The table below lists the maximum zone-centre phonon frequency without LO shift and volume per atom of 21 crystals of space group Cmmm that contain palladium, all calculated with PET-OMat-S in UPET.

| crystal | max. phonon at Γ, no LO shift (cm⁻¹) | volume per atom (Å³) |
|---|---|---|
| Fe7Pd | 291.0 | 12.2 |
| FeNiPdPt | 220.5 | 13.6 |
| Co2PdPt | 240.8 | 13.4 |
| Ba2Pd5Pt5 | 225.1 | 19.7 |
| Fe9Pd2Pt | 269.7 | 13.0 |
| FePd3 | 236.1 | 14.7 |
| Ag3Pd | 177.6 | 17.1 |
| CuPd3 | 240.7 | 14.5 |
| AlIn3Pd2 | 218.7 | 21.4 |
| Ni9PdPt2 | 260.1 | 12.1 |
| Ni3PdSi8 | 360.9 | 14.1 |
| CoNiPdPt | 232.5 | 13.4 |
| Fe2CoPd | 298.8 | 12.7 |
| CrNiPdPt | 252.2 | 13.4 |
| TiNi2PdSi8 | 377.3 | 14.9 |
| Ni3Pd | 287.9 | 12.0 |
| CoPd3Si8 | 343.0 | 15.3 |
| Al2GaPd2Pt | 287.5 | 14.8 |
| Y2AlGaPd8 | 338.8 | 17.8 |
| Pd2Ir | 211.8 | 15.0 |
| BaPd3O4 | 534.9 | 17.1 |

AlIn3Pd2 tops the list for volume per atom with 21.4 Å³, while Ni3Pd comes last with 12.0 Å³. No clear pattern links maximum zone-centre phonon frequency without LO shift and volume per atom among these crystals.

Take FeNiPdPt and AlIn3Pd2. Their maximum zone-centre phonon frequencies without LO shift almost coincide at 220.5 cm⁻¹ and 218.7 cm⁻¹, but their volumes per atom, 13.6 Å³ and 21.4 Å³, are clearly apart. For volume per atom, the 3 crystals that contain aluminium average 18.0 Å³, against 14.3 Å³ for the others.